### Crystals of space group Pm: density, formation energy and maximum atomic spin moment

The unnamed code was used with PBEsol to calculate density, formation energy and maximum atomic spin moment. The calculations cover 16 crystals of space group Pm. The table below gives the results. Unlike the other values, the mean atomic mass requires no calculation. The formula determines it.

```
crystal        mean atomic mass (u)  density (g/cm³)  formation energy (eV/atom)  max. spin moment of an atom (μB)
Ba2VSbO6                      54.34             5.17                       -2.30                              0.38
HfVW2Si4                      88.68            10.19                       -0.32                              0.56
CoAg2Sn                       98.35             9.97                        0.16                              1.39
HfCdFe2Re2                   129.17            14.30                        0.01                              1.66
Ti3Nb2Cr3N8                   37.34             6.68                       -1.20                              1.83
Co10NiPd5                     73.76            10.31                        0.06                              1.86
Zr3Nb2Cr3N8                   45.47             7.39                       -1.18                              1.98
Hf3Nb2Cr3N8                   61.83            10.15                       -1.18                              2.00
Mg3CoO4                       24.48             3.47                       -2.11                              2.20
Fe7Co4Ni3                     57.34             8.81                        0.02                              2.53
Fe5Ni4Pt3                     91.60            12.59                       -0.12                              2.81
Mn2Fe2CoNiPt2                 91.17            12.04                        0.09                              2.86
MnFeCoNi6Pd3                  70.09             9.83                       -0.02                              3.43
MnFe2Ni6Pd3                   69.84             9.75                       -0.06                              3.44
GdLu4Y3O12                    65.79             8.19                       -3.55                              6.84
GdY3Al4O12                    36.19             5.91                       -3.42                              6.86
```

For GdY3Al4O12, the maximum atomic spin moment is 6.86 μB. No other crystal in the table reaches this value. At the other end, Ba2VSbO6 has the smallest maximum atomic spin moment, 0.38 μB. In this table, the mean atomic mass and the maximum atomic spin moment show no clear relation. The mean maximum atomic spin moment is 4.07 μB for the 4 crystals that contain oxygen and 2.20 μB for all others. Going down the group in the series Ti3Nb2Cr3N8 1.83 μB, Zr3Nb2Cr3N8 1.98 μB, Hf3Nb2Cr3N8 2.00 μB, the maximum atomic spin moment increases at every step.